**On the distance to the site's neighbours and change in volume per atom of nickel-doped crystals that contain silicon**

The following table gives the calculated distance to the site's neighbours and change in volume per atom of 13 nickel-doped crystals that contain silicon. The calculations were carried out with r2SCAN in the unnamed code.

```
crystal        crystal structure                      defect  mean distance to neighbours (Å)  change in volume (%)
K2Ag2SiGeO6                   C2  Ni-doped, cell of 36 atoms                             1.90                 0.081
SiN2                        Pa-3  Ni-doped, cell of 48 atoms                             1.92                 0.301
SiC                         P3m1  Ni-doped, cell of 70 atoms                             1.95                 0.229
BaSrSi4                    P-3m1  Ni-doped, cell of 24 atoms                             2.19                −2.198
Si                          Cmcm  Ni-doped, cell of 36 atoms                             2.27                −0.986
SiGe                 zinc blende  Ni-doped, cell of 54 atoms                             2.31                −0.461
FeSi                   CsCl type  Ni-doped, cell of 32 atoms                             2.39                 0.727
Pt2Si3                  P6_3/mmc  Ni-doped, cell of 40 atoms                             2.41                −1.183
CoSi                       P2_13  Ni-doped, cell of 32 atoms                             2.52                 1.052
Co3IrSi4                      R3  Ni-doped, cell of 32 atoms                             2.53                −1.419
Ta2Si                     I4/mcm  Ni-doped, cell of 24 atoms                             2.58                −0.382
ZrHf4Ti2IrSi8                 Pm  Ni-doped, cell of 32 atoms                             2.62                −0.180
Zr3TiPt4Si4                   Pm  Ni-doped, cell of 24 atoms                             2.77                −1.170
```

When the entries are compared, no systematic connection is found between the change in volume per atom and the distance to the site's neighbours. The largest change in volume per atom in the table is found for Ni-doped CoSi (1.052 %), and the smallest change in volume per atom for Ni-doped BaSrSi4 (−2.198 %).